Below, the table shows the band gap and mean nearest-neighbour distance of 12 crystals of space group Cmc2_1 that contain nitrogen, as we calculate them with PBEsol in the unnamed code.

```
crystal    band gap (eV)  mean nearest-neighbour distance (Å)
ScB2N3              0.69                                 1.67
Zn2PN3              2.67                                 1.76
TaZn2N3             2.23                                 1.95
Hf2GeN2O3           2.02                                 1.98
AlIn2N3             0.95                                 1.98
Ga3PN2              1.79                                 2.03
Ga3AsN2             1.28                                 2.05
RuMo2N3             0.00                                 2.09
Ga3SbN2             0.60                                 2.09
NbVN2               0.00                                 2.11
In3As2N             0.00                                 2.33
ZrHf2AlN            0.00                                 2.35
```

Most crystals follow one pattern here: the larger the band gap, the smaller the mean nearest-neighbour distance. Compared with ScB2N3, Hf2GeN2O3 goes against the trend. It has a larger band gap, 2.02 eV instead of 0.69 eV, and still its mean nearest-neighbour distance of 1.98 Å is larger than the 1.67 Å of ScB2N3. The series Ga3PN2 1.79 eV, Ga3AsN2 1.28 eV, Ga3SbN2 0.60 eV replaces one element by the next one down its group, and each step lowers the band gap.